### Crystals of three elements and their minimum optical phonon frequency and shear modulus

The following table contains calculated values: the minimum optical phonon frequency and shear modulus of 11 crystals of three elements, obtained with PET-OMat-S in UPET 0.3.1.

| crystal | structure | min. optical phonon at Γ (cm⁻¹) | shear modulus (GPa) |
|---|---|---|---|
| GaIn2As3 | P3m1 | 39 | 27 |
| BaCaSb4 | Pm | 41 | 18 |
| V3As2Se3 | P-62m | 50 | 23 |
| VInC2 | P6_3mc | 52 | 41 |
| Cu3BiP | Pmm2 | 54 | 19 |
| Fe3Co2Pd | P4/mmm | 91 | 69 |
| Ti2Si3C5 | P3m1 | 94 | 90 |
| TaNbRh6 | P4/mmm | 117 | 142 |
| CaMgB8 | Pmn2_1 | 124 | 121 |
| FeNiSi2 | P2_1 | 173 | 110 |
| TiMnCo2 | Heusler | 206 | 86 |

- The minimum optical phonon frequency is highest for TiMnCo2, at 206 cm⁻¹, and lowest for GaIn2As3, at 39 cm⁻¹.
- On the whole, the crystals with the higher minimum optical phonon frequency are also those with the higher shear modulus.
- An exception is TiMnCo2. Its minimum optical phonon frequency of 206 cm⁻¹ exceeds the 117 cm⁻¹ of TaNbRh6, but its shear modulus, 86 GPa, is lower than that of TaNbRh6, 142 GPa.